## Crystals of space group Pmm2: calculated Debye temperature, Poisson's ratio and shear modulus

Using Stillinger-Weber as implemented in LAMMPS 22 Jul 2025, we computed the Debye temperature, Poisson's ratio and shear modulus of 13 crystals of space group Pmm2. The table below summarizes these values.

\begin{tabular}{lrrr}
\hline
crystal & elastic Debye temperature (K) & Poisson's ratio & shear modulus (GPa) \\
\hline
Zn3HgTe2Se2 & 224 & 0.326 & 25 \\
Cd2Hg2Te2SeS & 185 & 0.317 & 20 \\
Zn4Te3Se & 239 & 0.322 & 26 \\
Cd4TeSeS2 & 263 & 0.257 & 31 \\
Cd4Hg4Te6SeS & 170 & 0.322 & 18 \\
ZnHg3Te3S & 162 & 0.346 & 17 \\
Hg4TeSe3 & 157 & 0.342 & 17 \\
ZnCdTeSe & 233 & 0.299 & 26 \\
Cd4Te3Se & 202 & 0.290 & 22 \\
ZnCdHg2SeS3 & 221 & 0.334 & 24 \\
ZnCdSeS & 310 & 0.275 & 36 \\
Zn2Cd2TeSe2S & 271 & 0.287 & 32 \\
Hg4Te3Se & 143 & 0.346 & 15 \\
\hline
\end{tabular}

The Debye temperature ranges from 143 K for Hg4Te3Se up to 310 K for ZnCdSeS. Crystals with a higher shear modulus tend to have a higher Debye temperature as well. The mean Debye temperature is 180 K among the 7 crystals that contain mercury and 253 K among the rest.